This table holds the static permittivity, electronic permittivity, band gap and mean nearest-neighbour distance of 8 crystals that contain germanium. All values were computed in the unnamed plane-wave code at the r2SCAN level.

\begin{tabular}{lrrrr}
\hline
crystal & static relative permittivity & electronic relative permittivity & band gap (eV) & mean nearest-neighbour distance (Å) \\
\hline
MgSc2GeO6 (P2\_1/c) & 20 & 4.225 & 5.02 & 1.937 \\
MgGeP2 (I-42d) & 11 & 8.383 & 1.73 & 2.384 \\
Ca2SiGeO6 (Fm-3m) & 25 & 3.709 & 3.00 & 1.950 \\
Mg2SiGeO6 (R3) & 10 & 3.197 & 5.64 & 1.847 \\
Cs2GeF6 (Fm-3m) & 5 & 2.015 & 7.37 & 2.118 \\
La2SiGeO7 (Cm) & 11 & 3.267 & 4.91 & 1.809 \\
GeSn3Se2S6 (P1) & 9 & 5.382 & 2.21 & 2.355 \\
Zn4Si3GeN8 (P1) & 9 & 4.774 & 3.23 & 1.809 \\
\hline
\end{tabular}

Sorting by band gap roughly sorts by electronic permittivity as well, but in the opposite direction. This does not hold for MgSc2GeO6 against Ca2SiGeO6. With 5.02 eV its band gap is larger than the 3.00 eV of Ca2SiGeO6, but its electronic permittivity is higher: 4.225 compared with 3.709. Of the crystals in the table, Cs2GeF6 has the largest band gap, 7.37 eV, and MgGeP2 the smallest, 1.73 eV.